**Table of elastic constant C11, Debye temperature and shear modulus for crystals that contain gallium**

Below are 14 crystals that contain gallium with their elastic constant C11, Debye temperature and shear modulus. I computed every value in GPAW at the r2SCAN level.

```
crystal        structure  C11 (GPa)  elastic Debye temperature (K)  shear modulus (GPa)
GaAuHg2Te4           I-4       59.6                            156                   17
GaAgHg2Se4         I-42m       67.1                            166                   15
NaGaSe2            I-42d       67.0                            169                    9
Ga2Au       antifluorite      102.7                            176                   19
Ga2CdPbAs4         I-42m       86.6                            253                   31
Ga2TeS2           I4_1md       67.1                            255                   22
GaSb         zinc blende       88.2                            271                   35
LiGa3         Cu3Au type      102.4                            281                   25
AlGa2SbAs2          P3m1      128.9                            330                   41
GaAlAs2            I-42d      117.7                            373                   46
AlGa2SbP2           P3m1      143.2                            383                   46
AlGaCo      half-Heusler      195.0                            399                   50
GaP             wurtzite      171.0                            445                   55
MnGaCo2          Heusler      263.2                            501                  102
```

Most crystals with a higher Debye temperature also come out with a higher shear modulus. This does not hold for NaGaSe2 and GaAuHg2Te4: NaGaSe2 has the higher Debye temperature of the two, 169 K against 156 K, and still the lower shear modulus, 9 GPa against 17 GPa. I find the highest shear modulus for MnGaCo2 (102 GPa) and the lowest shear modulus for NaGaSe2 (9 GPa).